Computed elastic constant C12, lattice parameter a and Debye temperature for crystals with the antifluorite structure

I ran vdW-DF-cx calculations in SIESTA for 7 crystals with the antifluorite structure, and the table below gives the elastic constant C12, lattice parameter a and Debye temperature that came out of them. The column with the mean atomic mass needs no calculation, as it is fixed by the formula.

| crystal | C12 (GPa) | a (Å) | mean atomic mass (u) | elastic Debye temperature (K) |
|---|---|---|---|---|
| Mg2Ge | 22 | 6.431 | 40 | 442.8 |
| Mg2Sn | 26 | 6.802 | 56 | 321.0 |
| Mg2Pb | 27 | 6.892 | 85 | 244.2 |
| Mg2Si | 27 | 6.391 | 26 | 572.6 |
| Rh2P | 117 | 5.519 | 79 | 427.5 |
| Rh2Bi | 118 | 6.203 | 138 | 195.7 |
| Rh2Sb | 129 | 6.034 | 109 | 273.4 |

The Debye temperature and the mean atomic mass broadly run against each other here, so that a higher Debye temperature usually comes with a lower mean atomic mass. An example that does not follow the pattern is Rh2P, whose Debye temperature of 427.5 K exceeds the 321.0 K of Mg2Sn, while the mean atomic mass of Rh2P (79 u) is higher than that of Mg2Sn (56 u).